Every value in the table below is a calculated one: UPET was used with PET-OMAD-S to obtain the minimum optical phonon frequency and elastic constant C11 of 6 crystals of three elements.

| crystal | min. optical phonon at Γ (cm⁻¹) | C11 (GPa) |
|---|---|---|
| ZrTi4N5 (I4/m) | 185.9 | 508.47 |
| Al2CuRh (P4/mmm) | 133.3 | 211.74 |
| GaIn3P4 (P-43m) | 64.1 | 95.56 |
| LiInSn (P6_3/mmc) | 45.8 | 46.19 |
| KInBr2 (P-3m1) | 39.5 | 20.99 |
| La2PN (R-3m) | -67.0 | 117.37 |

At one end of the range is ZrTi4N5, whose minimum optical phonon frequency is highest in the table at 185.9 cm⁻¹, and at the other end is La2PN, whose minimum optical phonon frequency is lowest, at -67.0 cm⁻¹. As a rule, though not without exceptions, the crystals whose minimum optical phonon frequency is higher also have a higher elastic constant C11. One exception is worth pointing out: LiInSn has a higher minimum optical phonon frequency than La2PN (45.8 cm⁻¹ against -67.0 cm⁻¹), but its elastic constant C11 is lower, 46.19 GPa compared with 117.37 GPa.

For newcomers to phonon tables: an imaginary frequency is listed as a negative number. If one appears, the structure cannot be stable in the form that was calculated.